Table of outward shift of the neighbours, defect formation energy and maximum shift of a host atom for cadmium vacancies

Here are 6 cadmium vacancies. The outward shift of the neighbours, defect formation energy and maximum shift of a host atom in each row come from r2SCAN calculations run in the unnamed plane-wave code.

```
crystal,crystal structure,defect,mean outward shift of neighbours (Å),defect formation energy (eV),max. shift of a host atom (Å)
ZnCd5Te5S,P3m1,"Cd vacancy (site 4 of 5), cell of 35 atoms",0.1,3.254,0.368
Cd3Se2S,Cm,"Cd vacancy (site 6 of 6), cell of 35 atoms",-0.1,4.122,0.197
MgZnCd2TeS3,Pm,"Cd vacancy (next to 3 S and 1 Te), cell of 31 atoms",-0.1,3.756,0.182
ZnCd3S4,P-42m,"Cd vacancy (site 2 of 2), −0.5% biaxial strain in the (001) plane, cell of 31 atoms",-0.1,4.399,0.163
MgCd5S6,P3m1,"Cd vacancy (site 3 of 5), cell of 47 atoms",0.0,4.598,0.115
CdPtF6,R-3,"Cd vacancy, cell of 31 atoms",0.1,7.013,0.096
```

Crystals with a higher defect formation energy mostly have a smaller maximum shift of a host atom. The Cd vacancy in MgZnCd2TeS3 and the Cd vacancy in Cd3Se2S are one counterexample. The defect formation energy of the Cd vacancy in Cd3Se2S (4.122 eV) is higher than that of the Cd vacancy in MgZnCd2TeS3 (3.756 eV), but the maximum shift of a host atom of the Cd vacancy in Cd3Se2S (0.197 Å) is larger than that of the Cd vacancy in MgZnCd2TeS3 (0.182 Å). All defects here are neutral. Their energies assume atoms are exchanged with the pure elements.